### Computed values for crystals of three elements: mean nearest-neighbour distance and effective electron mass

For 13 crystals of three elements I ran WC calculations in SIESTA. The table shows the resulting mean nearest-neighbour distance and effective electron mass. The mean atomic mass column comes straight from the chemical formula, not from the calculations.

```
crystal                    mean atomic mass (u)  mean nearest-neighbour distance (Å)  electron mass (mₑ)
Ga2HgTe4 (I-4)                            121.5                                 2.69                0.08
Sr2CaTe3 (P-3m1)                           99.7                                 3.23                0.31
BaBrF (P4/nmm)                             78.7                                 2.87                0.55
Ag5Cl4F (I4/mmm)                           70.0                                 2.49                0.29
MgGa2Se4 (I-4)                             68.5                                 2.47                0.16
AgReO4 (I4_1/a)                            59.7                                 1.88                0.99
Rb2SnCl6 (Fm-3m)                           55.8                                 2.71                0.44
SrSnO3 (cubic perovskite)                  50.9                                 2.21                0.16
BaTiO3 (R3m)                               46.6                                 2.07                0.89
TaPO5 (P4/nmm)                             41.7                                 1.63                0.86
ZnGeN2 (Pna2_1)                            41.5                                 1.91                0.18
CaSnO3 (cubic perovskite)                  41.4                                 2.19                0.18
Mg3BeO4 (I-42m)                            18.2                                 1.81                0.34
```

The mean atomic mass and the mean nearest-neighbour distance follow each other fairly well: a higher mean atomic mass mostly means a larger mean nearest-neighbour distance, with some exceptions. It doesn't hold for every pair. For AgReO4 I get a mean atomic mass of 59.7 u and a mean nearest-neighbour distance of 1.88 Å, for CaSnO3 a mean atomic mass of 41.4 u and a mean nearest-neighbour distance of 2.19 Å, so AgReO4 has the higher mean atomic mass but its mean nearest-neighbour distance is smaller. The mean nearest-neighbour distance ranges from 1.63 Å for TaPO5 up to 3.23 Å for Sr2CaTe3.